For 13 point defects in crystals that contain tellurium, the maximum shift of a host atom and outward shift of the neighbours given below were computed with VASP 6.6.1 at the rev-vdW-DF2 level.

| crystal | crystal structure | defect | max. shift of a host atom (Å) | mean outward shift of neighbours (Å) |
|---|---|---|---|---|
| TaWTeS3 | P3m1 | S-on-Te antisite, cell of 24 atoms | 0.1 | -0.049 |
| SnBiSbTe4 | R3m | Te-on-Sb antisite, cell of 28 atoms | 0.1 | 0.029 |
| MoTe2 | P6_3/mmc | Mo vacancy, cell of 23 atoms | 0.1 | -0.069 |
| Mo4TeSe4S3 | P3m1 | Se-on-Mo antisite (site 3 of 4), cell of 36 atoms | 0.2 | 0.150 |
| PdTe2 | Pa-3 | Te vacancy, cell of 23 atoms | 0.3 | -0.016 |
| PdPtTe4 | P2_1/c | Te-on-Pt antisite, cell of 24 atoms | 0.3 | 0.248 |
| HfTaTe2S2 | P3m1 | Ta-on-Te antisite (next to 3 Ta), cell of 24 atoms | 0.3 | -0.240 |
| AlGe2SbTe5 | P3m1 | Te-on-Al antisite, cell of 36 atoms | 0.3 | 0.201 |
| WTe2 | P6_3/mmc | W-on-Te antisite, +2.4% biaxial strain in the (0001) plane, cell of 24 atoms | 0.3 | -0.293 |
| Ge2Sb2Te5 | P-3m1 | Ge vacancy, cell of 35 atoms | 0.3 | -0.027 |
| Ge2TeS | R3m | Te-on-Ge antisite (6-fold site), cell of 28 atoms | 0.3 | 0.181 |
| ScGe2SbTe5 | P3m1 | Sc vacancy, cell of 35 atoms | 0.7 | -0.051 |
| VFeTe4 | P-6m2 | Te vacancy (next to 3 Fe), cell of 23 atoms | 1.5 | 0.393 |

The outward shift of the neighbours ranges from -0.293 Å for the W-on-Te antisite in WTe2 to 0.393 Å for the Te vacancy in VFeTe4. Within this table, no clear relation between the outward shift of the neighbours and the maximum shift of a host atom is apparent.